The table below holds 19 films with (001) faces. Its columns give the work function and surface energy. The values come from calculations with PBE in VASP.

| crystal | crystal structure | film | work function (eV) | surface energy (J/m²) |
|---|---|---|---|---|
| Pt2Ir(001) | Immm | 16.7 Å | 5.34 | 1.9 |
| Cr3Se4(001) | C2/m | 17.2 Å | 4.85 | 1.0 |
| Ni4W(001) | I4/m | 7.1 Å | 4.78 | 2.7 |
| ReTeS(001) | F-43m | 5.1 Å | 4.74 | 0.5 |
| NiCu4(001) | C2/m | 16.3 Å | 4.39 | 1.5 |
| V2WGe6(001) | C222 | 19.9 Å | 4.35 | 1.3 |
| Al2CuAg2(001) | Immm | 6.8 Å | 4.32 | 1.2 |
| PdSn4(001) | Ccce | 13.1 Å | 4.21 | 0.6 |
| PtBi2(001) | Pa-3 | 6.8 Å | 4.17 | 0.5 |
| Fe2Co2Ni(001) | C2/m | 5.5 Å | 4.12 | 2.6 |
| Al12Mo(001) | Im-3 | 7.6 Å | 4.07 | 1.1 |
| Al5Cd(001) | P2/m | 7.2 Å | 4.04 | 0.8 |
| Sn(001) | Cmce | 9.7 Å | 3.99 | 0.3 |
| ZrC(001) | rock salt | 14.1 Å | 3.98 | 1.6 |
| ZrTe(001) | Pnma | 7.0 Å | 3.85 | 0.7 |
| W2Mo5(001) | C2/m | 15.7 Å | 3.82 | 3.1 |
| MoO2(001) | P4_2/mnm | 4.8 Å | 3.23 | 1.3 |
| YNi(001) | Pnma | 11.0 Å | 3.13 | 1.3 |
| CaC2(001) | Cmcm | 7.1 Å | 2.15 | 1.1 |

Compare the surface energy with the work function. No clear pattern connects the two in this table.